Using FLEUR and PBEsol, I worked out the densities of states near the Fermi level of 12 crystals that contain phosphorus. The results are gathered in the table. The mean atomic mass is not a result of the calculations. I read it off the formula.

```
crystal,structure,mean atomic mass (u),DOS within 0.2 eV of the Fermi level (states/eV per atom)
Nb2Mo2P3C,P3m1,60.33,0.30
Ga2PCl,R-3m,51.47,0.34
WP,WC type,107.41,0.38
GaBiAsP,Pmm2,96.15,0.29
NbP,WC type,61.94,0.26
Cu2PSe,R-3m,59.26,0.52
NbVPC,P-6m2,46.71,0.39
CaRu2P2,I4/mmm,60.83,0.28
Ga2SbP,R-3m,73.05,0.43
CaFe2P2,I4/mmm,42.74,0.41
TaAgP2,R-3m,87.69,0.35
ZrCuSiP,P4/nmm,53.46,0.17
```

Of all the crystals in the table, Cu2PSe has the highest density of states near the Fermi level, 0.52 states/eV per atom. The lowest density of states near the Fermi level, 0.17 states/eV per atom, belongs to ZrCuSiP. There is no obvious pattern connecting the density of states near the Fermi level with the mean atomic mass in this set.